Calculations with r2SCAN in VASP 6.6.1 give the distance to the site's neighbours, density of states near the Fermi level and change in volume per atom of the 8 point defects in crystals that contain vanadium shown in the table.

```
crystal	crystal structure	defect	mean distance to neighbours (Å)	DOS within 0.4 eV of the Fermi level (states/eV per atom)	change in volume (%)
TiVSi2	Cmmm	Y-doped, cell of 32 atoms	3.0335	0.65	6.78
V2AlC	P6_3/mmc	25% Zn	2.8096	0.55	0.14
V3Ir	Pm-3n	25% Ni	2.6315	0.85	-1.65
VCrSiC	R3m	14.3% Ta	2.2128	0.57	1.19
NbVN2	P-6m2	25% Ta	2.1972	0.17	0.04
Ti2NbVN4	Pmmm	25% H	2.1410	0.53	-1.97
VC	rock salt	Ta-doped, cell of 32 atoms	2.1359	0.52	1.92
TaVN2	Cm	16.7% C	2.0864	0.17	0.80
```

The distance to the site's neighbours ranges from 2.0864 Å for TaVN2 with 16.7% C to 3.0335 Å for Y-doped TiVSi2. As a rule, though not without exception, a crystal with a larger distance to the site's neighbours also has a higher density of states near the Fermi level. An exception: NbVN2 with 25% Ta has a larger distance to the site's neighbours than Ta-doped VC (2.1972 Å and 2.1359 Å), but the density of states near the Fermi level of NbVN2 with 25% Ta, 0.17 states/eV per atom, is lower than that of Ta-doped VC, 0.52 states/eV per atom. Although the distance to the site's neighbours of VCrSiC with 14.3% Ta (2.2128 Å) nearly equals that of NbVN2 with 25% Ta (2.1972 Å), the density of states near the Fermi level differs clearly, 0.57 states/eV per atom for VCrSiC with 14.3% Ta and 0.17 states/eV per atom for NbVN2 with 25% Ta. Averaged over the 3 crystals that contain nitrogen, the distance to the site's neighbours is 2.1415 Å, compared with 2.5647 Å for the remaining crystals.